For 7 crystals that contain oxygen, band gap and effective electron mass were computed using revTPSS in VASP, and the results are collected below. Before these calculations, all structures had been relaxed using r2SCAN. No calculation lies behind the mean atomic mass. It is fixed by the composition in the formula.

```
crystal	band gap (eV)	electron mass (mₑ)	mean atomic mass (u)
SiGeO4 (I-4)	5.180	0.550	27.5
KCaCO3F (P-6m2)	4.833	0.604	22.6
NaLaZr2O6 (P4/mmm)	3.262	0.579	44.0
LaIn2BiO6 (Pmn2_1)	2.914	1.027	67.4
LaHfNO2 (Pmma)	1.259	0.494	72.7
ZnSn2PbO6 (R3)	0.978	0.437	60.6
ZnSnO2 (Pmmn)	0.578	0.155	54.0
```

In general, band gap and effective electron mass go up together here, with a few departures. SiGeO4 and LaIn2BiO6 go against this: SiGeO4 has the larger band gap (5.180 eV against 2.914 eV), yet its effective electron mass is smaller, 0.550 mₑ against 1.027 mₑ. At 5.180 eV, the band gap of SiGeO4 is the largest in the set, while ZnSnO2 sits at the bottom with 0.578 eV.